## Calculated values for crystals that contain manganese, maximum atomic spin moments

The following table gives calculated maximum atomic spin moments for 15 crystals that contain manganese. The calculations used WC and were carried out in FLEUR. Before these calculations, all structures had been relaxed with PBE. The mean atomic mass is listed for reference only. It is taken from the formula and was not calculated.

| crystal | structure | max. spin moment of an atom (μB) | mean atomic mass (u) |
|---|---|---|---|
| MnFeNi2 | I4/mmm | 3.1 | 57 |
| MnNi | R-3m | 0.0 | 57 |
| MnCoNi2 | Pmmm | 2.9 | 58 |
| MnCoNi2B2 | Fmm2 | 2.0 | 42 |
| MnCdSe2 | R3m | 4.3 | 81 |
| MnCoNiPd | Pmmm | 3.3 | 70 |
| Mn2AlB2 | Cmmm | 0.4 | 32 |
| Mn2NiPt | I4/mmm | 3.6 | 91 |
| MnPd | P4/mmm | 3.8 | 81 |
| MnFeCo6 | P4/mmm | 2.5 | 58 |
| MnTe | NiAs type | 4.1 | 91 |
| Mn5CdTe6 | C2/m | 3.8 | 96 |
| MnCoP | Pnma | 2.7 | 48 |
| MnFeCoNi | Pmmm | 2.7 | 57 |
| MnHgSe2 | R3m | 4.3 | 103 |

In most rows, a larger maximum atomic spin moment is paired with a higher mean atomic mass. Treat this as a tendency, not a rule. When MnCdSe2 and Mn5CdTe6 are compared, the tendency is reversed: MnCdSe2 has the larger maximum atomic spin moment, 4.3 μB against 3.8 μB, yet its mean atomic mass is lower, 81 u against 96 u.